The table lists the formation energy and volume per atom of 15 crystals that contain tungsten. All values were calculated with PBE in VASP.

| crystal | formation energy (eV/atom) | volume per atom (Å³) |
|---|---|---|
| TaAg4W3 (Im-3m) | 1.042 | 16.9 |
| W2SiGe (Pmmm) | 0.358 | 15.3 |
| Er9MnW4 (P6_3/mmc) | 0.224 | 24.0 |
| Fe2W4B (Fd-3m) | -0.024 | 13.4 |
| HfTiW4 (F-43m) | -0.065 | 17.9 |
| Hf6V3W4P (P6_3/mmc) | -0.097 | 18.5 |
| ZrWSi2Ge2 (Amm2) | -0.206 | 15.9 |
| Mn3W2Si (P6_3/mmc) | -0.229 | 12.7 |
| TaWSi4 (Cmmm) | -0.368 | 14.2 |
| WMo5N6 (C2/m) | -0.383 | 10.1 |
| Hf2W3N5 (P-6m2) | -0.635 | 11.0 |
| HfCo2WSi2 (Pmc2_1) | -0.650 | 13.4 |
| W2SiGeO8 (Imm2) | -1.833 | 10.3 |
| Ta2NbWO8 (P2/m) | -2.377 | 11.8 |
| Na2HfWO6 (R-3) | -2.558 | 12.3 |

The largest volume per atom belongs to Er9MnW4 (24.0 Å³), the smallest volume per atom to WMo5N6 (10.1 Å³). As a rule, a larger volume per atom comes with a higher formation energy here, with some exceptions. Hf6V3W4P and W2SiGe go against this. Hf6V3W4P has the larger volume per atom (18.5 Å³ against 15.3 Å³), yet its formation energy is lower (-0.097 eV/atom against 0.358 eV/atom). Likewise, Na2HfWO6 has a larger volume per atom than WMo5N6, at 12.3 Å³ against 10.1 Å³, and still a lower formation energy, at -2.558 eV/atom against -0.383 eV/atom. The mean volume per atom is 11.5 Å³ among the 3 crystals that contain oxygen and 15.3 Å³ among the others. The volume per atom of WMo5N6 (10.1 Å³) is close to that of W2SiGeO8 (10.3 Å³). Their formation energy, however, differs clearly, at -0.383 eV/atom against -1.833 eV/atom.